This table collects calculated energy above the bulk and mean nearest-neighbour distance for 12 sheets that contain iodine. All values come from PET-OMat-S+D3(BJ) calculations carried out in UPET.

| crystal | form | energy above the bulk (J/m²) | mean nearest-neighbour distance (Å) |
|---|---|---|---|
| CaPb3I8 | single layer | 0.19 | 3.182 |
| PbI2 | 3 layers | 0.20 | 3.240 |
| MgPb3I8 | 2 layers | 0.20 | 3.106 |
| AsI3 | 3 layers | 0.21 | 2.862 |
| CdI2 | 2 layers | 0.22 | 3.004 |
| SbI3 | 3 layers | 0.22 | 3.018 |
| MgCdI4 | 2 layers | 0.22 | 2.939 |
| BiTeI | 3 layers | 0.29 | 3.112 |
| NdIO | single layer | 0.32 | 2.711 |
| LaIO | single layer | 0.34 | 2.753 |
| ZrIN | 2 layers | 0.38 | 2.456 |
| As4P3I3 | 4 layers | 0.40 | 2.557 |

On the whole, the energy above the bulk is lower where the mean nearest-neighbour distance is larger. One exception is BiTeI: its mean nearest-neighbour distance of 3.112 Å is larger than the 2.862 Å of AsI3, but its energy above the bulk, 0.29 J/m², is higher than that of AsI3, 0.21 J/m².